Below you'll find 8 crystals of space group Im-3m with their mean nearest-neighbour distance, density and formation energy. These are calculated values. The method was r2SCAN, run in VASP. Unlike the other columns, the mean atomic mass is fixed by the formula.

| crystal | mean nearest-neighbour distance (Å) | density (g/cm³) | mean atomic mass (u) | formation energy (eV/atom) |
|---|---|---|---|---|
| Ca3Au8 | 2.85 | 11.4 | 154 | −0.54 |
| Sc4Cu3Au | 2.84 | 6.6 | 71 | −0.43 |
| In7Pd3 | 2.79 | 8.7 | 112 | −0.45 |
| Ti3NbAl12 | 2.79 | 3.7 | 35 | −0.39 |
| Cd7Pd3 | 2.77 | 8.7 | 111 | −0.20 |
| Ti3AlRu4 | 2.64 | 8.5 | 72 | −0.87 |
| Ga7Pd3 | 2.58 | 7.9 | 81 | −0.42 |
| Al7Pd3 | 2.55 | 5.1 | 51 | −0.56 |

- For density, Ca3Au8 is at the top with 11.4 g/cm³. Ti3NbAl12 is at the bottom with 3.7 g/cm³.
- Crystals with a higher density mostly have a higher mean atomic mass as well. It is a tendency, not a strict rule.
- Compare Ti3AlRu4 with Ga7Pd3. Ti3AlRu4 has the higher density of the two, 8.5 g/cm³ against 7.9 g/cm³. Its mean atomic mass is still lower, 72 u against 81 u.
- The lower density of Ga7Pd3 comes from how much room its atoms take. Its volume per atom is 16.9 Å³, compared with 14.1 Å³ for Ti3AlRu4. This holds even though its atoms are heavier. Density is mean atomic mass divided by volume per atom, and here the volume ratio is larger than the mass ratio.